For 6 crystals of space group I4mm that contain selenium I calculated the density of states near the Fermi level and volume per atom with PBEsol, running the calculations in GPAW 26.7.0. The results are in the table that follows. I did not calculate the mean atomic mass. It comes directly from the chemical formula.

| crystal | DOS within 0.2 eV of the Fermi level (states/eV per atom) | volume per atom (Å³) | mean atomic mass (u) |
|---|---|---|---|
| TaSbSe5 | 0.431 | 44.653 | 99.7 |
| ZrMoSe5 | 0.634 | 40.017 | 83.1 |
| TaNbSe5 | 0.523 | 38.873 | 95.5 |
| TaVSe5 | 0.661 | 36.232 | 89.5 |
| BaBiSe2Br | 0.255 | 34.653 | 116.8 |
| BaCuSnSe4 | 0.593 | 26.786 | 90.8 |

As far as this table goes, the mean atomic mass does not follow the volume per atom in any recognisable way. If I take the 3 crystals that contain tantalum, their volumes per atom average 39.919 Å³. For the rest of the table the average is 33.819 Å³.